The volume per atom and lattice parameter c shown below for 18 crystals of the WC type were calculated with PET-OMAD-S, with every run done in UPET 0.3.1.

| crystal | volume per atom (Å³) | c (Å) |
|---|---|---|
| CrN | 7.817 | 2.5479 |
| SiC | 8.900 | 2.5892 |
| TaN | 10.634 | 2.8694 |
| WN | 10.106 | 2.8809 |
| MoP | 14.075 | 3.2016 |
| TaS | 15.008 | 3.3024 |
| TaP | 15.452 | 3.3351 |
| HfS | 16.644 | 3.4086 |
| TaAs | 17.067 | 3.4608 |
| MoGe | 15.525 | 3.5466 |
| TiRh | 14.575 | 4.0752 |
| CuIr | 12.964 | 4.2520 |
| LiIr | 13.131 | 4.3575 |
| MgBi | 26.735 | 4.4959 |
| ZrHf | 22.071 | 5.0445 |
| YNb | 22.564 | 5.1616 |
| PbBi | 30.101 | 5.7309 |
| LaY | 32.787 | 5.8054 |

There is a general trend for the volume per atom and the lattice parameter c to rise together, although it does not hold for every crystal. TaP goes against the trend when set beside CuIr. Its volume per atom is larger, 15.452 Å³ against 12.964 Å³, while its lattice parameter c is smaller, 3.3351 Å against 4.2520 Å. Likewise, HfS has a larger volume per atom than LiIr (16.644 Å³ and 13.131 Å³), and yet the lattice parameter c is smaller for HfS, with 3.4086 Å as opposed to 4.3575 Å for LiIr. The lattice parameter c climbs without a break along TaN 2.8694 Å, TaP 3.3351 Å, TaAs 3.4608 Å, where one element is replaced by the one below it in the periodic table.